# Minimum direct gap and effective electron mass of crystals of space group P4/mmm

The table lists the minimum direct gap and effective electron mass of 9 crystals of space group P4/mmm, calculated with PBEsol in FLEUR MaX-R8.1. Geometries were taken from a prior relaxation with r2SCAN. The column for mean atomic mass is derived from the formula and does not depend on the calculations.

| crystal | minimum direct gap (eV) | mean atomic mass (u) | electron mass (mₑ) |
|---|---|---|---|
| SrMgSe2 | 0.8 | 67.5 | 0.1 |
| CsPbBrCl2 | 1.6 | 98.2 | 0.2 |
| BaTiSO2 | 0.8 | 49.9 | 0.4 |
| BaYSe2F | 1.7 | 80.6 | 0.3 |
| ZrAl2PbO6 | 2.6 | 44.8 | 0.7 |
| K2NiCl4 | 0.6 | 39.8 | 1.4 |
| SrMgO2 | 1.9 | 36.0 | 0.3 |
| SrMgS2 | 1.5 | 44.0 | 0.2 |
| CaMgS2 | 2.2 | 32.1 | 0.3 |

The minimum direct gap of ZrAl2PbO6, 2.6 eV, is the largest minimum direct gap in the set. At the other end lies K2NiCl4, with 0.6 eV. The table reveals no consistent connection between minimum direct gap and mean atomic mass. The minimum direct gap decreases monotonically along SrMgO2 1.9 eV, SrMgS2 1.5 eV, SrMgSe2 0.8 eV, a series in which a single element is replaced by the next one down its group.